Calculated minimum optical phonon frequency, mean nearest-neighbour distance and maximum zone-centre phonon frequency without LO shift of crystals of three elements

Each of the 13 crystals of three elements below appears with its minimum optical phonon frequency, mean nearest-neighbour distance and maximum zone-centre phonon frequency without LO shift, computed with MACE-MPA-0+D3(BJ) in MACE 0.3.16.

| crystal | structure | min. optical phonon at Γ (cm⁻¹) | mean nearest-neighbour distance (Å) | max. phonon at Γ, no LO shift (cm⁻¹) |
|---|---|---|---|---|
| CdPbI4 | P2/m | 32.9 | 3.0604 | 120 |
| GaCuSe2 | I-42d | 61.0 | 2.4076 | 240 |
| GaInTe2 | P-6m2 | 18.3 | 2.6859 | 240 |
| HfSeS | P2/m | 53.0 | 2.5743 | 307 |
| AlIn2Se3 | P1 | 41.4 | 2.5140 | 320 |
| NaNbS3 | R3c | 55.6 | 2.3872 | 445 |
| TaNb3N4 | Pmm2 | 98.0 | 2.2143 | 546 |
| SnTeO4 | Cmmm | -113.3 | 2.1107 | 606 |
| LuTaO4 | P-4m2 | -92.0 | 2.1061 | 676 |
| HfGeO4 | Cmmm | 121.2 | 1.9408 | 781 |
| Sc3TaO7 | Cmmm | -261.4 | 2.0262 | 907 |
| BeCd3O4 | P3m1 | -226.9 | 1.9785 | 918 |
| CaSO4 | F-43m | -66.1 | 1.5970 | 1062 |

For mean nearest-neighbour distance, the extremes are CdPbI4 with 3.0604 Å and CaSO4 with 1.5970 Å. Where the mean nearest-neighbour distance is larger, the maximum zone-centre phonon frequency without LO shift is in most cases lower. This does not hold for HfSeS and GaCuSe2. The mean nearest-neighbour distance of HfSeS is larger (2.5743 Å against 2.4076 Å), while its maximum zone-centre phonon frequency without LO shift is higher (307 cm⁻¹ against 240 cm⁻¹).

By convention, the table gives imaginary frequencies with a minus sign. Any negative entry signals that the structure is not stable in its present form.